Below are Poisson's ratio, volume per atom and shear modulus for 7 crystals of space group Fm-3m. They come from calculations with GFN1-xTB, carried out in tblite 0.8.0.

```
crystal  Poisson's ratio  volume per atom (Å³)  shear modulus (GPa)
AlPd7              0.429                 15.41                   21
TiIr7              0.218                 14.96                  133
Rh7Sn              0.290                 13.95                  104
Ir7W               0.258                 15.26                  128
TiRh7              0.259                 14.17                  104
Pt7Sn              0.468                 16.64                   13
Rh7W               0.294                 14.42                  102
```

On the whole, the shear modulus falls as the Poisson's ratio rises: where the Poisson's ratio is higher, the shear modulus is mostly lower.